Films that contain carbon: electron affinity, band gap and ionisation energy

The electron affinity, band gap and ionisation energy of 8 films that contain carbon were calculated with PBEsol in GPAW and are tabulated below.

```
crystal        crystal structure                    film  electron affinity (eV)  band gap (eV)  ionisation energy (eV)
TiSiC2(11-20)             P6_3mc                   4.8 Å                     4.3            0.2                   4.484
KCSN(010)                      –  13 Å, S at the surface                     1.9            4.1                   5.959
SiC(10-10)                P6_3mc         8.0 Å, H-capped                     2.4            2.6                   5.005
HfSiC2(11-20)               P3m1                   8.3 Å                     3.1            0.9                   4.019
GeC(10-10)              wurtzite         5.6 Å, H-capped                     1.7            2.9                   4.577
Ge7C(010)                     Cm                   3.8 Å                     4.3            0.6                   4.925
Si2Ge3C(010)                  Cm                   7.2 Å                     4.7            0.2                   4.809
GeC5(11-20)                 P3m1                   8.3 Å                     4.4            0.4                   4.871
```

A larger electron affinity tends to go with a smaller band gap. The tendency does not hold for GeC5(11-20) and TiSiC2(11-20): the electron affinity of GeC5(11-20) is larger (4.4 eV against 4.3 eV), while its band gap is larger (0.4 eV against 0.2 eV).